## Point defects in crystals that contain silver compared by change in volume per atom, distance to the site's neighbours and density of states near the Fermi level

For 9 point defects in crystals that contain silver, the change in volume per atom, distance to the site's neighbours and density of states near the Fermi level were calculated in the unnamed plane-wave code at the PBEsol level and are listed below.

| crystal | crystal structure | defect | change in volume (%) | mean distance to neighbours (Å) | DOS within 0.4 eV of the Fermi level (states/eV per atom) |
|---|---|---|---|---|---|
| CoAg | R-3m | Ni-doped, cell of 32 atoms | -1.490 | 2.6011 | 1.14 |
| ZrAg5 | P4/mmm | Cu-doped, cell of 24 atoms | -1.122 | 2.8832 | 0.48 |
| Ag3Pt | Cu3Au type | Co-doped, cell of 32 atoms | -0.462 | 2.8063 | 0.43 |
| Ca2In8Ag | P4/mmm | Zn-doped, cell of 44 atoms | -0.948 | 3.2039 | 0.43 |
| NiCuAgSn | Pm | 25% In | 3.459 | 2.8586 | 0.41 |
| CuAg2Pd3Sn2 | Pmm2 | 25% As | -1.251 | 2.8064 | 0.41 |
| K2Ag8Te3Se3 | Pmm2 | Rb-doped, cell of 32 atoms | 0.756 | 3.8902 | 0.34 |
| Cu5AgSn2 | Amm2 | 10% Au | 3.335 | 2.8025 | 0.28 |
| CuAg5Sn2 | Pm | 10% Au, +0.8% biaxial strain in the (001) plane | 0.082 | 2.9218 | 0.26 |

- Density of states near the Fermi level ranges from 0.26 states/eV per atom for CuAg5Sn2 with 10% Au up to 1.14 states/eV per atom for Ni-doped CoAg.
- As a general tendency, a higher density of states near the Fermi level goes with a smaller change in volume per atom in this table.
- One exception: NiCuAgSn with 25% In has the higher density of states near the Fermi level (0.41 states/eV per atom against 0.26 states/eV per atom for CuAg5Sn2 with 10% Au), yet its change in volume per atom (3.459 %) is larger than that of CuAg5Sn2 with 10% Au (0.082 %).
- Averaged over the 4 crystals that contain copper, the density of states near the Fermi level is 0.34 states/eV per atom, against 0.56 states/eV per atom for the rest.